For 11 crystals that contain germanium, the formation energy and density given here were obtained from calculations with r2SCAN, performed in the unnamed code.

| crystal | structure | formation energy (eV/atom) | density (g/cm³) |
|---|---|---|---|
| Ga2SiGeO7 | Cm | -2.21 | 4.8 |
| Sc2GeTe2Se2 | Imm2 | -1.13 | 5.2 |
| In2Ge3O6 | I4/mmm | -0.94 | 5.7 |
| Ta6AlGeC4 | P-6m2 | -0.63 | 13.0 |
| PdPtGe2 | Pmn2_1 | -0.46 | 11.4 |
| Mg2GeSnAsP3 | P1 | -0.40 | 3.5 |
| FeAg2GeSe4 | Pmn2_1 | -0.27 | 5.5 |
| Co2CuGe2 | Pmma | -0.07 | 8.6 |
| LiIn2Ge | Heusler | 0.01 | 5.9 |
| Si3Ge4Sn | I2_12_12_1 | 0.05 | 4.5 |
| Ge3Sn4C | P-43m | 0.35 | 5.8 |

The highest density in the table belongs to Ta6AlGeC4, with 13.0 g/cm³. The lowest density is that of Mg2GeSnAsP3, with 3.5 g/cm³. Within this table, the formation energy and the density show no clear relation to each other.